Work function, surface energy and density of states near the Fermi level for a set of films that contain carbon

The table lists the work function, surface energy and density of states near the Fermi level of 13 films that contain carbon, calculated with PBE in VASP.

```json
[
  {"crystal": "Zr2HfCN2(001)", "crystal structure": "Immm", "film": "4.9 Å", "work function (eV)": 2.59, "surface energy (J/m²)": 2.448, "DOS within 0.2 eV of the Fermi level (states/eV per atom)": 0.4},
  {"crystal": "Ba2ScAsC(11-20)", "crystal structure": "P-6m2", "film": "8.3 Å", "work function (eV)": 2.65, "surface energy (J/m²)": 0.169, "DOS within 0.2 eV of the Fermi level (states/eV per atom)": 0.8},
  {"crystal": "Ti5C2N3(010)", "crystal structure": "Immm", "film": "6.4 Å", "work function (eV)": 3.33, "surface energy (J/m²)": 1.347, "DOS within 0.2 eV of the Fermi level (states/eV per atom)": 0.3},
  {"crystal": "HfTaC2(110)", "crystal structure": "P4/mmm", "film": "9.1 Å", "work function (eV)": 3.43, "surface energy (J/m²)": 1.512, "DOS within 0.2 eV of the Fermi level (states/eV per atom)": 0.2},
  {"crystal": "HfNbC2(11-20)", "crystal structure": "P-6m2", "film": "4.8 Å", "work function (eV)": 3.70, "surface energy (J/m²)": 3.258, "DOS within 0.2 eV of the Fermi level (states/eV per atom)": 0.7},
  {"crystal": "HfTa2V2C5(010)", "crystal structure": "Imm2", "film": "8.8 Å", "work function (eV)": 3.79, "surface energy (J/m²)": 1.327, "DOS within 0.2 eV of the Fermi level (states/eV per atom)": 0.4},
  {"crystal": "Ti4CN(100)", "crystal structure": "C2/m", "film": "8.9 Å", "work function (eV)": 3.82, "surface energy (J/m²)": 1.982, "DOS within 0.2 eV of the Fermi level (states/eV per atom)": 0.9},
  {"crystal": "NbC(110)", "crystal structure": "zinc blende", "film": "8.6 Å", "work function (eV)": 3.94, "surface energy (J/m²)": 1.930, "DOS within 0.2 eV of the Fermi level (states/eV per atom)": 0.4},
  {"crystal": "Nb3CN2(11-20)", "crystal structure": "P-6m2", "film": "9.0 Å", "work function (eV)": 4.04, "surface energy (J/m²)": 2.704, "DOS within 0.2 eV of the Fermi level (states/eV per atom)": 0.5},
  {"crystal": "TaSiC2(11-20)", "crystal structure": "P3m1", "film": "8.0 Å", "work function (eV)": 4.08, "surface energy (J/m²)": 1.823, "DOS within 0.2 eV of the Fermi level (states/eV per atom)": 0.2},
  {"crystal": "TaNbTeC(100)", "crystal structure": "Imm2", "film": "8.0 Å", "work function (eV)": 4.34, "surface energy (J/m²)": 0.954, "DOS within 0.2 eV of the Fermi level (states/eV per atom)": 0.5},
  {"crystal": "VSiC2(11-20)", "crystal structure": "P3m1", "film": "6.3 Å", "work function (eV)": 4.37, "surface energy (J/m²)": 2.169, "DOS within 0.2 eV of the Fermi level (states/eV per atom)": 0.5},
  {"crystal": "Si5C3(11-20)", "crystal structure": "R3m", "film": "7.9 Å", "work function (eV)": 4.74, "surface energy (J/m²)": 1.395, "DOS within 0.2 eV of the Fermi level (states/eV per atom)": 0.3}
]
```

The density of states near the Fermi level does not rise or fall with the surface energy in any consistent manner here. Of the crystals in the table, HfNbC2(11-20) has the highest surface energy (3.258 J/m²) and Ba2ScAsC(11-20) has the lowest surface energy (0.169 J/m²).